# Poisson's ratio and longitudinal speed of sound for crystals of space group C2/m

Below are 18 crystals of space group C2/m with their Poisson's ratio and longitudinal speed of sound. All values are calculated: PBE, run in the unnamed code.

| crystal | Poisson's ratio | longitudinal speed of sound (km/s) |
|---|---|---|
| InAu7O4 | 0.460 | 2.6 |
| InAg7O4 | 0.469 | 3.0 |
| BaCa5 | 0.290 | 3.5 |
| AgHgPd2 | 0.375 | 3.6 |
| Ba2SiN2Cl2 | 0.323 | 3.7 |
| InCu7O4 | 0.451 | 3.9 |
| Na3LiH8Cl4O4 | 0.272 | 4.5 |
| Na5Li2AgO4 | 0.346 | 4.6 |
| LiCuO2 | 0.288 | 5.5 |
| TiNbMo2 | 0.370 | 5.6 |
| HfSnO4 | 0.368 | 5.6 |
| CaBe2AsP | 0.216 | 6.7 |
| Li2TiCoO4 | 0.277 | 6.9 |
| HfTi5W2C8 | 0.208 | 7.9 |
| Sc4AlInN6 | 0.232 | 8.6 |
| Si5C | 0.223 | 9.0 |
| YSc4AlN6 | 0.213 | 9.0 |
| YSc5N6 | 0.195 | 9.1 |

Of all entries, YSc5N6 has the highest longitudinal speed of sound (9.1 km/s) and InAu7O4 the lowest (2.6 km/s). Crystals with a higher longitudinal speed of sound mostly have a lower Poisson's ratio. One exception: TiNbMo2 has a higher longitudinal speed of sound than BaCa5, 5.6 km/s against 3.5 km/s, but its Poisson's ratio is higher, 0.370 against 0.290. InCu7O4 3.9 km/s, InAg7O4 3.0 km/s, InAu7O4 2.6 km/s: one element moves down the periodic table, and the longitudinal speed of sound goes down at each step.